## Properties of crystals that contain tungsten: transverse speed of sound and density

Using VASP 6.6.1, the transverse speed of sound and density of 9 crystals that contain tungsten were calculated with PBE. The results are tabulated below.

| crystal | transverse speed of sound (km/s) | density (g/cm³) |
|---|---|---|
| Tl2WCl6 (Fm-3m) | 1.02 | 5.27 |
| NbWO4 (Cmmm) | 3.87 | 8.09 |
| ZrWC2 (P-6m2) | 3.72 | 10.80 |
| VWN2 (Imm2) | 4.49 | 11.45 |
| HfWSiGe (Pmmm) | 2.46 | 11.60 |
| RuWMo2 (Heusler) | 2.60 | 12.76 |
| HfW (Cmmm) | 1.92 | 16.34 |
| CuIrW2 (Pmm2) | 2.49 | 17.63 |
| Ta2OsW (Heusler) | 2.68 | 18.46 |

At the top of the range in density stands Ta2OsW with 18.46 g/cm³. At the bottom stands Tl2WCl6 with 5.27 g/cm³. Across the table, the density shows no clear dependence on the transverse speed of sound.